Table of sheets that contain tellurium: interlayer binding energy, density of states near the Fermi level and layer spacing

Below, the interlayer binding energy, density of states near the Fermi level and layer spacing of 8 sheets that contain tellurium are shown. These values were obtained from PBE+D3(BJ) calculations in GPAW.

| crystal | form | binding energy of the two layers (J/m²) | DOS within 0.2 eV of the Fermi level (states/eV per atom) | layer spacing (Å) |
|---|---|---|---|---|
| B2TeS2 | parallel, S over S | 0.3162 | 0.289 | 10.007 |
| Pt2TeS | parallel, S over Pt | 0.6842 | 0.574 | 6.840 |
| VTe2 | parallel, Te over V | 0.5850 | 0.638 | 6.715 |
| HfTeS | parallel, S over a hollow | 0.3845 | 0.325 | 6.565 |
| HfTeSe | parallel, Te over Hf | 0.3887 | 0.216 | 6.561 |
| ZrTeSe | parallel, Se over Zr | 0.4081 | 0.253 | 6.554 |
| TiTe2 | parallel, Te over a deeper Te | 0.6025 | 0.469 | 6.456 |
| TaTeS | parallel, S over Ta | 0.6046 | 0.750 | 6.394 |

- At the top of the range in density of states near the Fermi level stands TaTeS, with 0.750 states/eV per atom. At the bottom stands HfTeSe, with 0.216 states/eV per atom.
- A tendency is seen between interlayer binding energy and density of states near the Fermi level. Where the interlayer binding energy is higher, the density of states near the Fermi level is mostly higher too.
- One exception is HfTeSe compared with B2TeS2: HfTeSe has the higher interlayer binding energy of the two (0.3887 J/m² against 0.3162 J/m²), yet its density of states near the Fermi level is lower (0.216 states/eV per atom against 0.289 states/eV per atom).
- TiTe2 and TaTeS have nearly the same interlayer binding energy: 0.6025 J/m² and 0.6046 J/m². Their density of states near the Fermi level differs clearly, 0.469 states/eV per atom against 0.750 states/eV per atom.